# Calculated effective hole mass and volume per atom of crystals that contain aluminium

Here are 11 crystals that contain aluminium, each with its effective hole mass and volume per atom as calculated using PBE in CP2K.

| crystal | hole mass (mₑ) | volume per atom (Å³) |
|---|---|---|
| Al12BiSb2As3P6 (P1) | 0.23 | 23.93 |
| Sc2AlN3 (R3) | 0.52 | 12.58 |
| ScAl2BiO6 (R3) | 1.58 | 10.79 |
| AlInP2 (P-4m2) | 0.24 | 23.58 |
| Al2InSb3 (P3m1) | 0.09 | 32.34 |
| AlGa3In2P6 (Cm) | 0.25 | 22.73 |
| AlCuSe2 (I-42d) | 0.34 | 22.50 |
| Al2GaIn3N6 (P31m) | 0.30 | 13.60 |
| AlGa2InO6 (R3) | 1.69 | 10.50 |
| AlAuO2 (R-3m) | 0.46 | 11.32 |
| ScAl2In2N5 (R3m) | 0.62 | 13.64 |

As a loose trend, the effective hole mass is smaller in those crystals whose volume per atom is larger. The comparison of ScAl2In2N5 with AlAuO2 goes against the trend. With 13.64 Å³ to 11.32 Å³, ScAl2In2N5 has the larger volume per atom, but with 0.62 mₑ to 0.46 mₑ, its effective hole mass is the larger of the two. Averaged over the 3 crystals that contain oxygen, the volume per atom is 10.87 Å³. For the others, it is 20.61 Å³. Measured volumes are usually slightly smaller than those from PBE, which means its densities are slightly low. These results do not reveal whether each crystal can be produced in practice. A few of them exist only on paper.